Crystals that contain cadmium and their formation energy and volume per atom

We calculated the formation energy and volume per atom of 12 crystals that contain cadmium at the PBE+D3 level with SIESTA. The values are listed in the table below.

```
crystal           formation energy (eV/atom)  volume per atom (Å³)
Mg2CdHg3Te6 (C2)                      -0.411                33.922
Cd2HgS3 (P6_3mc)                      -0.709                24.914
Ba3CdF8 (Pm-3m)                       -3.642                18.280
Ca3CdF8 (Pm-3m)                       -3.700                13.770
Na6CdCl8 (Fm-3m)                      -1.944                23.840
CdI2 (P3m1)                           -0.954                36.164
Cd3HgSeS3 (Pm)                        -0.619                26.274
ZnCdSiO4 (Imma)                       -1.826                11.006
Mg2Cd3HgTe6 (C2)                      -0.459                34.004
Cd5Te4Se (R3m)                        -0.387                33.661
HgCdSe2 (P3m1)                        -0.431                28.527
Cd4Hg3Te6Se (Cm)                      -0.294                34.174
```

There is a broad tendency for the formation energy to increase with the volume per atom: entries with a larger volume per atom mostly show a higher formation energy. CdI2 and Cd5Te4Se provide a counterexample. The volume per atom of CdI2 is larger (36.164 Å³ against 33.661 Å³), but the formation energy of CdI2 is lower (-0.954 eV/atom against -0.387 eV/atom).

The 6 crystals that contain mercury have a mean formation energy of -0.487 eV/atom, compared with -2.075 eV/atom for the remainder. The formation energy ranges from -3.700 eV/atom for Ca3CdF8 to -0.294 eV/atom for Cd4Hg3Te6Se.